Calculated lattice parameter c and Young's modulus of crystals of space group P31m

I calculated the lattice parameter c and Young's modulus for 6 crystals of space group P31m with LDA, using CP2K, and list the results below.

| crystal | c (Å) | Young's modulus (GPa) |
|---|---|---|
| Al3Ga2InP6 | 6.36 | 119.49 |
| Ge5SnC6 | 5.32 | 367.15 |
| MgZn2Cd3Te6 | 7.31 | 44.88 |
| GeSn5C6 | 5.66 | 276.20 |
| Al3Ga3Sb2As3P | 6.66 | 102.05 |
| AlGa2In3Sb6 | 7.31 | 66.39 |

I find the largest value of Young's modulus for Ge5SnC6, 367.15 GPa, and the smallest for MgZn2Cd3Te6, 44.88 GPa. I see a general tendency for the lattice parameter c to decrease as the Young's modulus increases. I find a mean Young's modulus of 95.98 GPa for the 3 crystals that contain gallium and of 229.41 GPa for the remainder.